Net spin moment per atom, density of states near the Fermi level and degree of spin polarisation near the Fermi level of crystals of space group P-4m2

Using the unnamed code with r2SCAN, we calculated the net spin moment per atom, density of states near the Fermi level and degree of spin polarisation near the Fermi level of 7 crystals of space group P-4m2. The table summarises these values. The crystal structures used here had been relaxed beforehand with PBEsol. The mean atomic mass is not a calculated result. It follows directly from the chemical formula.

| crystal | net moment per atom (μB) | mean atomic mass (u) | DOS within 0.2 eV of the Fermi level (states/eV per atom) | degree of spin polarisation (%) |
|---|---|---|---|---|
| TiTaO4 | 0.162 | 49 | 0.39 | 79.0 |
| TiNbO4 | 0.166 | 34 | 0.58 | 97.8 |
| RbAlCuN2 | 0.195 | 41 | 0.13 | 24.7 |
| In2Co3Ni3C2 | 0.389 | 61 | 0.65 | 41.5 |
| Cd2Co3Ni3N2 | 0.487 | 61 | 0.47 | 54.3 |
| V3C2F | 0.490 | 33 | 0.55 | 0.7 |
| FeNi3PtIr3 | 0.587 | 125 | 0.99 | 5.5 |

For the net spin moment per atom, the two extremes are FeNi3PtIr3, at 0.587 μB, and TiTaO4, at 0.162 μB. There is a general tendency for the degree of spin polarisation near the Fermi level to be lower in crystals whose net spin moment per atom is larger. An exception appears with Cd2Co3Ni3N2 and RbAlCuN2. The degree of spin polarisation near the Fermi level of Cd2Co3Ni3N2 is higher (54.3 %, against 24.7 % for RbAlCuN2), even though Cd2Co3Ni3N2 has the larger net spin moment per atom (0.487 μB, against 0.195 μB). The mean net spin moment per atom is 0.488 μB among the 3 crystals that contain nickel and 0.253 μB among the rest.

A word of caution: such calculations say nothing about whether all of these crystals can be made, and some of them exist only on paper.